Band gap, lattice parameter a and density of crystals with the rock-salt structure

Below are band gap, lattice parameter a and density of 9 crystals with the rock-salt structure. None of the values is measured. They were computed in VASP with PBE+D3(BJ). Mean atomic mass comes from the chemical formula, not from the calculations.

| crystal | band gap (eV) | mean atomic mass (u) | a (Å) | density (g/cm³) |
|---|---|---|---|---|
| LiCl | 6.66 | 21.2 | 5.03 | 2.21 |
| NaCl | 5.24 | 29.2 | 5.58 | 2.23 |
| NaF | 6.32 | 21.0 | 4.62 | 2.83 |
| CsI | 3.90 | 129.9 | 7.71 | 3.77 |
| MgSe | 1.83 | 51.6 | 5.42 | 4.31 |
| SrO | 3.27 | 51.8 | 5.16 | 5.01 |
| ZrB | 0.00 | 51.0 | 4.86 | 5.90 |
| ZrS | 0.00 | 61.6 | 5.17 | 5.93 |
| HgTe | 0.00 | 164.1 | 6.05 | 9.86 |

The density spans from 2.21 g/cm³ for LiCl to 9.86 g/cm³ for HgTe. The density and the band gap tend to move in opposite directions. Crystals with a higher density mostly have a smaller band gap. Not every pair fits. For NaF, the density is 2.83 g/cm³, higher than the 2.23 g/cm³ of NaCl. Its band gap of 6.32 eV is larger than the 5.24 eV of NaCl.